Minimum direct gap, ionisation energy and mean nearest-neighbour distance computed for films with (010) faces

Calculated quantities: minimum direct gap, ionisation energy and mean nearest-neighbour distance. Set: 11 films with (010) faces. Method: PBE. Program: unnamed code.

\begin{tabular}{lrrrrr}
\hline
crystal & crystal structure & film & minimum direct gap (eV) & ionisation energy (eV) & mean nearest-neighbour distance (Å) \\
\hline
BiSeCl(010) & Pnma & 8.3 Å & 2.11 & 5.9 & 2.66 \\
LiSbSe2(010) & P2\_1/m & 8.6 Å & 0.55 & 5.1 & 2.61 \\
Al3Ga3Sb2As4(010) & Cm & 18.8 Å & 0.64 & 4.7 & 2.51 \\
AlGaInAs3(010) & – & 10 Å, As at the surface & 0.94 & 5.0 & 2.51 \\
Al2Ga3SbAs4(010) & Imm2 & 4.1 Å & 1.14 & 4.9 & 2.45 \\
Ga4SbAs2P(010) & Cm & 4.1 Å & 1.66 & 5.2 & 2.41 \\
Ga3As2P(010) & Imm2 & 12.0 Å & 1.14 & 5.0 & 2.41 \\
ZrGeO4(010) & Cmmm & 6.8 Å & 1.84 & 7.5 & 1.93 \\
TaNbO5(010) & P2\_1/m & 7.7 Å & 2.98 & 6.5 & 1.86 \\
AlBN2(010) & Pmc2\_1 & 10.1 Å & 2.21 & 5.2 & 1.66 \\
SiO2(010) & Pna2\_1 & 17.8 Å & 3.82 & 8.1 & 1.61 \\
\hline
\end{tabular}

The largest value of mean nearest-neighbour distance is found for BiSeCl(010), the smallest for SiO2(010). The two values are 2.66 Å and 1.61 Å. Crystals with a larger minimum direct gap mostly have a smaller mean nearest-neighbour distance. BiSeCl(010) and Al2Ga3SbAs4(010) deviate from this tendency. BiSeCl(010) has the larger minimum direct gap of the two (2.11 eV against 1.14 eV), yet its mean nearest-neighbour distance is larger than that of Al2Ga3SbAs4(010) (2.66 Å against 2.45 Å).